Minimum optical phonon frequency and maximum zone-centre phonon frequency without LO shift across crystals that contain lithium

This table holds calculated values of minimum optical phonon frequency and maximum zone-centre phonon frequency without LO shift for 9 crystals that contain lithium. The calculations used PBEsol and were run in GPAW. Unlike the other columns, the mean atomic mass comes from the formula and not from the calculations.

```
crystal     structure  mean atomic mass (u)  min. optical phonon at Γ (cm⁻¹)  max. phonon at Γ, no LO shift (cm⁻¹)
Li3Pt           Fm-3m                  54.0                            202.9                                   412
LiAlH4         I4_1/a                   6.3                            142.7                                  1715
Li2CuSn         F-43m                  49.0                            142.3                                   394
LiAu        NiAs type                 102.0                             80.3                                   350
NaLiCu2Se2       P4mm                  52.5                             63.8                                   220
LiIn3P2Te2      P-4m2                  83.6                             33.0                                   359
Cs2LiBiI6      P4/mmm                 124.3                            -39.9                                   181
LiAuS        P6_3/mmc                  78.7                            -46.2                                   239
KLiS2        P6_3/mmc                  27.5                            -76.1                                   503
```

The maximum zone-centre phonon frequency without LO shift spans from 181 cm⁻¹ for Cs2LiBiI6 to 1715 cm⁻¹ for LiAlH4. As the mean atomic mass grows, the maximum zone-centre phonon frequency without LO shift tends to fall, though not in every case. Compare LiIn3P2Te2 and NaLiCu2Se2: the mean atomic mass is 83.6 u for LiIn3P2Te2 and 52.5 u for NaLiCu2Se2, while the maximum zone-centre phonon frequency without LO shift is 359 cm⁻¹ and 220 cm⁻¹. Against the tendency, the maximum zone-centre phonon frequency without LO shift of LiIn3P2Te2 is higher.

The phonon table lists imaginary frequencies as negative values. Any such value shows that the structure in its present form is not stable.